## Computed change in volume per atom and distance to the site's neighbours of antimony-doped crystals

Below are the change in volume per atom and distance to the site's neighbours of 9 antimony-doped crystals. Every value was computed with PET-OMat-S using UPET.

| crystal | crystal structure | defect | change in volume (%) | mean distance to neighbours (Å) |
|---|---|---|---|---|
| TiNi4SiO8 | F-43m | Sb-doped, cell of 28 atoms | 5.372 | 2.27 |
| Cs2MgZnF6 | Fm-3m | Sb-doped, cell of 40 atoms | 3.569 | 2.26 |
| Mg2SiSnO6 | R3 | Sb-doped, cell of 40 atoms | 3.388 | 2.02 |
| WSiGe | Cmmm | Sb-doped, cell of 36 atoms | 1.955 | 2.79 |
| Ni2Ge | P6_3/mmc | Sb-doped, cell of 36 atoms | 1.583 | 2.60 |
| GaAs | zinc blende | Sb-doped, cell of 32 atoms | 1.521 | 2.63 |
| HfS2 | I4_1/amd | Sb-doped, cell of 24 atoms | 1.511 | 2.93 |
| Y5Si3 | P6_3/mcm | Sb-doped, cell of 32 atoms | 1.017 | 3.27 |
| MgHgTeSe | R3m | Sb-doped, cell of 32 atoms | −0.281 | 2.76 |

A larger distance to the site's neighbours tends to go with a smaller change in volume per atom, although not in every case. This does not hold for Sb-doped TiNi4SiO8 and Sb-doped Mg2SiSnO6. The distance to the site's neighbours of Sb-doped TiNi4SiO8 is larger (2.27 Å against 2.02 Å), but its change in volume per atom of 5.372 % is larger than the 3.388 % of Sb-doped Mg2SiSnO6. The change in volume per atom is largest for Sb-doped TiNi4SiO8 and smallest for Sb-doped MgHgTeSe, at 5.372 % and −0.281 % respectively.